Data: band gap and electronic permittivity of crystals of two elements

Calculated band gap and electronic permittivity of 9 crystals of two elements are given below. Method: PBE+D3. Program: Quantum ESPRESSO. The crystal structures were relaxed beforehand with PBE. Band gaps from PBE+D3 are usually underestimated relative to measurement.

| crystal | structure | band gap (eV) | electronic relative permittivity |
|---|---|---|---|
| K2Se | antifluorite | 2.087 | 3.3 |
| K2Te | antifluorite | 2.132 | 3.5 |
| La2O3 | P6/mmm | 1.614 | 3.7 |
| SnO2 | I4_1/amd | 1.292 | 4.3 |
| AlN | wurtzite | 4.036 | 4.6 |
| Si3N4 | I-43d | 4.049 | 4.7 |
| SiC | zinc blende | 1.382 | 7.0 |
| SiC | wurtzite | 2.312 | 7.1 |
| SiC | P3m1 | 1.761 | 7.1 |

The 3 crystals that contain carbon have a mean electronic permittivity of 7.1, the others one of 4.0. In this table, electronic permittivity does not follow band gap in any clear way.